We run PET-OMAD-S calculations in UPET 0.3.1 on 13 crystals with the cubic perovskite structure and collect their minimum optical phonon frequency and Poisson's ratio in the table below.

```
crystal	min. optical phonon at Γ (cm⁻¹)	Poisson's ratio
KPbCl3	-73	0.343
SrZrO3	-84	0.262
RbCdCl3	36	0.312
BaPbO3	26	0.264
NaZnF3	-79	0.330
KTaO3	108	0.243
KMgH3	182	0.154
BaZrO3	90	0.248
KHgBr3	-32	0.365
TlPbI3	-45	0.385
SrTaO3	60	0.327
CsCaF3	84	0.261
BaSnO3	120	0.233
```

Poisson's ratio and minimum optical phonon frequency tend to pull in opposite directions here: a higher Poisson's ratio usually comes with a lower minimum optical phonon frequency. Not every pair follows it. KHgBr3 has a Poisson's ratio of 0.365 and SrZrO3 one of 0.262, but the minimum optical phonon frequency of KHgBr3 is -32 cm⁻¹, which is higher than the -84 cm⁻¹ of SrZrO3. We also see it for TlPbI3 compared with NaZnF3: TlPbI3 has the higher Poisson's ratio, 0.385 to 0.330, while its minimum optical phonon frequency of -45 cm⁻¹ is higher than the -79 cm⁻¹ we get for NaZnF3. Group the 3 crystals that contain lead together, and their mean minimum optical phonon frequency comes to -31 cm⁻¹. The rest come to 48 cm⁻¹. Check the signs in the phonon table. A negative entry means the frequency is imaginary, and with an imaginary frequency the structure cannot stay stable in this form.